### Results for effective hole mass, minimum direct gap and effective electron mass of crystals of three elements

In the table that follows, 11 crystals of three elements are listed together with their effective hole mass, minimum direct gap and effective electron mass, as calculated with PBE in GPAW. All calculations were performed on structures that had been relaxed with PBEsol beforehand.

| crystal | hole mass (mₑ) | minimum direct gap (eV) | electron mass (mₑ) |
|---|---|---|---|
| AlInO3 (R-3c) | 1.77 | 2.2 | 0.3 |
| TiSiO4 (Pmn2_1) | 1.73 | 1.7 | 1.2 |
| NaAgCl2 (P-3m1) | 1.36 | 1.6 | 0.4 |
| Li2SiN2 (I4/mmm) | 1.24 | 1.9 | 0.4 |
| CeSO (half-Heusler) | 1.20 | 1.3 | 2.8 |
| Mg3HgSe4 (Pm) | 0.39 | 1.3 | 0.2 |
| BeHgS2 (R3m) | 0.37 | 1.0 | 0.2 |
| Cu2AuI3 (P3m1) | 0.36 | 0.6 | 0.1 |
| MgZn2Se3 (P3m1) | 0.34 | 1.5 | 0.1 |
| Al3Sb2As (P3m1) | 0.19 | 0.4 | 0.1 |
| GaIn5P6 (P3m1) | 0.15 | 0.6 | 0.1 |

At one end of the range lies AlInO3, with a minimum direct gap of 2.2 eV, and at the other end lies Al3Sb2As, with a minimum direct gap of 0.4 eV. As a rule, though not without exceptions, the crystals with the larger minimum direct gaps are also those with the larger effective hole masses. Comparison of MgZn2Se3 with BeHgS2 shows a departure from this pattern. The minimum direct gap of MgZn2Se3 is larger (1.5 eV compared with 1.0 eV), whereas its effective hole mass is smaller (0.34 mₑ compared with 0.37 mₑ).